## Values of Debye temperature and band gap calculated for crystals of space group P-4m2

For 14 crystals of space group P-4m2, the Debye temperature and band gap were calculated with LDA. The calculations were performed with VASP, and the results are collected in the table.

| crystal | elastic Debye temperature (K) | band gap (eV) |
|---|---|---|
| CuAgBr2 | 129.6 | 0.317 |
| HgCdTe2 | 150.9 | 0.000 |
| HgCdSe2 | 163.3 | 0.000 |
| CsKMgSe2 | 170.9 | 1.530 |
| Cd2TeSe | 173.0 | 0.356 |
| MgZnTe2 | 201.3 | 1.548 |
| In2SbAs | 211.7 | 0.000 |
| GaAlSb2 | 272.5 | 0.405 |
| ZnBeSe2 | 352.1 | 2.429 |
| Hf4TiSi2SnO16 | 471.0 | 3.758 |
| Al2PN | 632.3 | 0.000 |
| TiSiC2 | 669.2 | 0.213 |
| SiSnC2 | 671.3 | 1.100 |
| B2AsN | 949.7 | 0.000 |

With 949.7 K, B2AsN has the highest Debye temperature of all crystals in the table, whereas the Debye temperature of CuAgBr2 is lowest, at 129.6 K. No clear relation between the Debye temperature and the band gap is apparent in this table. The 3 crystals that contain silicon have a mean Debye temperature of 603.8 K, whereas the mean for the remaining crystals is 309.8 K.